Below are 13 point defects in crystals that contain tantalum with their change in volume per atom and distance to the site's neighbours, calculated with r2SCAN using VASP 6.6.1.

```
crystal  crystal structure                                             defect  change in volume (%)  mean distance to neighbours (Å)
TaSi4C5               P3m1                         Ge-doped, cell of 40 atoms                  0.72                            1.967
TaVO5               P2_1/m                                              10% N                  1.44                            2.008
TaNbN2                P3m1                                           16.7% Mo                 -0.42                            2.180
TaAlO4                Pbcn                                           3.12% Cl                  2.09                            2.342
TaNbCN                P3m1                                             25% Se                  8.02                            2.444
LaTaO4              Cmc2_1                                            6.25% P                  3.92                            2.472
TaPbSe2              P-6m2                                            11.1% W                 -0.34                            2.561
TaNb2P3               Fdd2                                             25% Zr                  1.53                            2.600
TaNbAs2               Imm2  11.1% Ti, +0.5% biaxial strain in the (001) plane                 -0.09                            2.604
TaTe4               P4/mcc                          W-doped, cell of 40 atoms                 -0.18                            2.854
TiTaAl4               Amm2                                             25% Zr                  1.81                            2.875
TiTaAl6               Cmmm                         Sn-doped, cell of 32 atoms                  1.44                            2.877
Ta                     bcc                         Sc-doped, cell of 32 atoms                  0.68                            2.929
```

The largest change in volume per atom belongs to TaNbCN with 25% Se (8.02 %), the smallest change in volume per atom to TaNbN2 with 16.7% Mo (-0.42 %). The distance to the site's neighbours does not follow the change in volume per atom in any clear way.